Calculated values of the electronic permittivity, onset of strong absorption and density for 10 crystals that contain sulfur are summarized below. The calculations used PBEsol as implemented in VASP.

```
crystal            electronic relative permittivity  onset of absorption above 10 per μm (eV)  density (g/cm³)
AlCuS2 (I-42d)                                 6.84                                     2.988              3.6
AlCuS2 (P6_3/mmc)                              7.09                                     2.556              3.5
Ga2TeS2 (I4_1md)                               6.83                                     2.452              4.4
CuBS2 (I-42d)                                  8.55                                     2.945              4.2
YCuS2 (P-4m2)                                  7.65                                     2.226              4.0
NaHS (Pmc2_1)                                  2.67                                     5.036              1.4
ZnS (P6_3mc)                                   6.03                                     3.632              4.2
KHS (Pmc2_1)                                   2.29                                     5.016              1.3
Mg3ZnS4 (P-43m)                                4.55                                     3.889              2.6
LaSO (Cmce)                                    6.07                                     3.212              5.5
```

A higher electronic permittivity is mostly accompanied by a lower onset of strong absorption in this set, though not in every case. CuBS2 runs against this trend. Its electronic permittivity is higher than that of Ga2TeS2 (8.55 against 6.83), yet its onset of strong absorption is higher (2.945 eV against 2.452 eV).